## Mean nearest-neighbour distance, bulk modulus and Young's modulus of crystals that contain titanium

For 8 crystals that contain titanium, the table gives the mean nearest-neighbour distance, bulk modulus and Young's modulus as calculated in MACE at the MACE-MPA-0 level. The column for mean atomic mass comes from the formula, not from the calculations.

| crystal | mean nearest-neighbour distance (Å) | bulk modulus (GPa) | mean atomic mass (u) | Young's modulus (GPa) |
|---|---|---|---|---|
| HfTiN2O (I4mm) | 1.948 | 130.33 | 54 | 105.07 |
| TiAl2Co2W (P-4m2) | 2.479 | 186.84 | 67 | 235.53 |
| HfTi2WO8 (Imm2) | 1.974 | 185.51 | 49 | 205.62 |
| TiIrMo2O8 (P2/m) | 2.002 | 203.48 | 47 | 181.65 |
| SrTi2SnO6 (Fm-3m) | 2.136 | 183.06 | 40 | 246.52 |
| Pr2TiAlO6 (R-3) | 2.019 | 172.68 | 45 | 81.87 |
| TiTa4NbC2N4 (P3m1) | 2.206 | 308.66 | 79 | 265.05 |
| TiNi3Ru3Mo (P4mm) | 2.587 | 216.98 | 78 | 239.72 |

There is a tendency for the bulk modulus to be higher when the Young's modulus is higher. SrTi2SnO6 and TiIrMo2O8 go against this tendency. SrTi2SnO6 has the higher Young's modulus (246.52 GPa against 181.65 GPa), yet its bulk modulus is lower: 183.06 GPa against 203.48 GPa. The bulk modulus is highest for TiTa4NbC2N4, at 308.66 GPa, and lowest for HfTiN2O, at 130.33 GPa. Averaged over the 5 crystals that contain oxygen, the bulk modulus is 175.01 GPa. For the rest it is 237.49 GPa.